The table holds calculated density, density of states near the Fermi level and volume per atom. It covers 18 crystals that contain lead. The calculations used r2SCAN in VASP. Mean atomic mass comes from the chemical formula alone, not from the calculations.

```
crystal     structure  density (g/cm³)  DOS within 0.2 eV of the Fermi level (states/eV per atom)  volume per atom (Å³)  mean atomic mass (u)
GeSn3Pb4        P-43m            7.069                                                       0.17                 36.93                   157
SiPb3           P-4m2            7.523                                                       0.22                 35.85                   162
Pb7C             Amm2            9.189                                                       0.38                 33.03                   183
GePb            P-3m1            7.289                                                       0.13                 31.87                   140
PbSb           P6/mmm            8.955                                                       0.55                 30.50                   164
HgPb2          I4/mcm           11.664                                                       0.45                 29.19                   205
MgPbAs2          P3m1            5.428                                                       0.10                 29.17                    95
Mg4PbSb2P2     P4/mmm            4.197                                                       0.58                 26.81                    68
Ag2Pb3          P-3m1           10.411                                                       0.44                 26.71                   167
Si5Sn2Pb         Cmm2            4.750                                                       0.04                 25.57                    73
GePb2C             Cm            8.361                                                       0.14                 24.78                   125
PtPbTeSe       P4/mmm           10.203                                                       0.42                 24.77                   152
ZnCu2PbSe4        I-4            6.205                                                       0.27                 23.94                    89
Ge2Pb5C3         Imm2            8.542                                                       0.12                 23.66                   122
PtSnPbC          P3m1           10.405                                                       0.42                 21.27                   133
GePbC           P-3m1            7.916                                                       0.15                 20.41                    97
Cu2PbO3          Cmmm            7.735                                                       0.32                 13.68                    64
SrNb2PbO6      P4/mmm            7.216                                                       0.31                 13.27                    58
```

The volume per atom ranges from 13.27 Å³ for SrNb2PbO6 to 36.93 Å³ for GeSn3Pb4. There is a positive tendency. Where the volume per atom is larger, the mean atomic mass is mostly higher too.

An exception: Mg4PbSb2P2 has a larger volume per atom than PtSnPbC (26.81 Å³ against 21.27 Å³). Its mean atomic mass is lower all the same (68 u against 133 u). GeSn3Pb4 is also an exception. Its volume per atom is larger than that of HgPb2, 36.93 Å³ against 29.19 Å³. Yet its mean atomic mass is lower: 157 u against 205 u. HgPb2 and MgPbAs2 have nearly the same volume per atom: 29.19 Å³ and 29.17 Å³. Their mean atomic mass differs clearly: 205 u and 95 u.